# Density of states near the Fermi level and outward shift of the neighbours of aluminium vacancies in crystals that contain aluminium

The 9 aluminium vacancies in crystals that contain aluminium in the table below were treated with r2SCAN in VASP, and their calculated density of states near the Fermi level and outward shift of the neighbours are listed.

```
crystal,crystal structure,defect,DOS within 0.4 eV of the Fermi level (states/eV per atom),mean outward shift of neighbours (Å)
AlB3Sb2P2,Cmm2,"Al vacancy, cell of 31 atoms",0.151,-0.24
LiAl2Pt,Heusler,"Al vacancy, cell of 31 atoms",0.269,-0.24
SrAl4,I4/mmm,"Al vacancy (5-fold site), cell of 44 atoms",0.288,-0.15
Al5Ni2,P6_3/mmc,"Al vacancy (next to 6 Al and 6 Ni), cell of 27 atoms",0.331,-0.06
Al4RhRu3,Im-3m,"Al vacancy, cell of 31 atoms",0.694,-0.05
Al3Ni,Pmmm,"Al vacancy (next to 10 Al and 2 Ni), cell of 31 atoms",0.372,-0.04
Al2Cu,P-3m1,"Al vacancy, cell of 26 atoms",0.295,-0.02
ScAl2P3,P-6m2,"Al vacancy, cell of 23 atoms",0.450,-0.01
Al6CuPt2,P-3m1,"Al vacancy (next to 6 Al and 4 Pt), cell of 35 atoms",0.339,0.00
```

At 0.694 states/eV per atom, the density of states near the Fermi level of the Al vacancy in Al4RhRu3 is the highest in the set. The lowest value, 0.151 states/eV per atom, belongs to the Al vacancy in AlB3Sb2P2. A higher density of states near the Fermi level is, on the whole, accompanied by a larger outward shift of the neighbours. The comparison of the Al vacancy in Al4RhRu3 with the Al vacancy in Al6CuPt2 runs counter to this trend. Although the Al vacancy in Al4RhRu3 has the higher density of states near the Fermi level of the two (0.694 states/eV per atom against 0.339 states/eV per atom), its outward shift of the neighbours is smaller (-0.05 Å against 0.00 Å).